## Crystals that contain lanthanum and their calculated minimum direct gap and formation energy

For 14 crystals that contain lanthanum we calculated the minimum direct gap and formation energy with PBEsol, using VASP, and the results are collected in the table below. The mean atomic mass is not a result of the calculations but follows directly from the formula.

```json
[
  {"crystal": "LaP3O9 (C222_1)", "minimum direct gap (eV)": 5.1, "mean atomic mass (u)": 29, "formation energy (eV/atom)": -2.6286},
  {"crystal": "LaYO3 (R32)", "minimum direct gap (eV)": 4.2, "mean atomic mass (u)": 55, "formation energy (eV/atom)": -3.5413},
  {"crystal": "La2Br3F3 (P-6)", "minimum direct gap (eV)": 3.6, "mean atomic mass (u)": 72, "formation energy (eV/atom)": -3.1149},
  {"crystal": "SrLaGaO4 (I4mm)", "minimum direct gap (eV)": 3.5, "mean atomic mass (u)": 51, "formation energy (eV/atom)": -2.8413},
  {"crystal": "LaSc2AlO6 (P-3m1)", "minimum direct gap (eV)": 3.1, "mean atomic mass (u)": 35, "formation energy (eV/atom)": -3.1559},
  {"crystal": "LiLaTi2O6 (Amm2)", "minimum direct gap (eV)": 2.7, "mean atomic mass (u)": 34, "formation energy (eV/atom)": -3.1505},
  {"crystal": "NaLiLa2Sn4O12 (Pm)", "minimum direct gap (eV)": 2.3, "mean atomic mass (u)": 49, "formation energy (eV/atom)": -2.2466},
  {"crystal": "La2TiCdO6 (Fm-3m)", "minimum direct gap (eV)": 2.3, "mean atomic mass (u)": 53, "formation energy (eV/atom)": -2.7453},
  {"crystal": "KLaO2 (P6_3/mmc)", "minimum direct gap (eV)": 1.4, "mean atomic mass (u)": 53, "formation energy (eV/atom)": -2.5172},
  {"crystal": "LaInTeSe (R3m)", "minimum direct gap (eV)": 1.4, "mean atomic mass (u)": 115, "formation energy (eV/atom)": -1.1521},
  {"crystal": "La4H3N3 (P2/m)", "minimum direct gap (eV)": 1.1, "mean atomic mass (u)": 60, "formation energy (eV/atom)": -1.1020},
  {"crystal": "RbLaMg4As4 (P2/m)", "minimum direct gap (eV)": 0.9, "mean atomic mass (u)": 62, "formation energy (eV/atom)": -0.8033},
  {"crystal": "CaLa3As3S (P-6m2)", "minimum direct gap (eV)": 0.8, "mean atomic mass (u)": 89, "formation energy (eV/atom)": -1.3120},
  {"crystal": "LaGeNO2 (I2_12_12_1)", "minimum direct gap (eV)": 0.2, "mean atomic mass (u)": 52, "formation energy (eV/atom)": -1.9515}
]
```

The largest minimum direct gap in the table belongs to LaP3O9, at 5.1 eV, while LaGeNO2 has the smallest, at 0.2 eV. As a rule, though not in every case, the crystals with a larger minimum direct gap are those with a lower formation energy. A counterexample is LaP3O9, whose minimum direct gap (5.1 eV) is larger than that of LaSc2AlO6 (3.1 eV) but whose formation energy (-2.6286 eV/atom) is higher than the value for LaSc2AlO6 (-3.1559 eV/atom). La4H3N3 likewise breaks the pattern when set beside LaGeNO2. With 1.1 eV, its minimum direct gap is larger than the 0.2 eV of LaGeNO2, but its formation energy (-1.1020 eV/atom) is higher than that of LaGeNO2 (-1.9515 eV/atom).